Results for the change in volume per atom and distance to the site's neighbours of point defects in crystals that contain indium

For 8 point defects in crystals that contain indium, the change in volume per atom and distance to the site's neighbours were computed at the PET-OMat-S level with UPET. The values are given in the table.

| crystal | crystal structure | defect | change in volume (%) | mean distance to neighbours (Å) |
|---|---|---|---|---|
| Ga2InSbAs2 | Imm2 | 25% Si, −1% biaxial strain in the (001) plane | −0.20 | 2.4781 |
| Al2GaInO6 | Cm | Sn-doped, cell of 40 atoms | −0.21 | 2.0898 |
| ScAl2InS6 | R3 | 25% Hg | 4.58 | 2.9315 |
| Ga3InN4 | P3m1 | O-doped, cell of 32 atoms | 0.03 | 2.1292 |
| In8As5P3 | P2 | 6.25% Sn | 0.47 | 2.6681 |
| InN | wurtzite | 6.25% Mn | −1.50 | 2.0017 |
| GaInO3 | R3c | 25% Mo | 0.26 | 2.1625 |
| InNi | CsCl type | 12.5% Co | −0.10 | 2.7229 |

In general, a larger change in volume per atom went together with a larger distance to the site's neighbours, although not in every case. The comparison of O-doped Ga3InN4 with Ga2InSbAs2 with 25% Si ran counter to this: a change in volume per atom of 0.03 % against −0.20 % came with a distance to the site's neighbours of 2.1292 Å against 2.4781 Å, so the distance to the site's neighbours of O-doped Ga3InN4 was smaller. Grouping the crystals showed a mean distance to the site's neighbours of 2.2149 Å for the 4 that contain gallium, against 2.5811 Å for all others. The calculations placed ScAl2InS6 with 25% Hg at the top of the range in distance to the site's neighbours, with 2.9315 Å, and InN with 6.25% Mn at the bottom, with 2.0017 Å.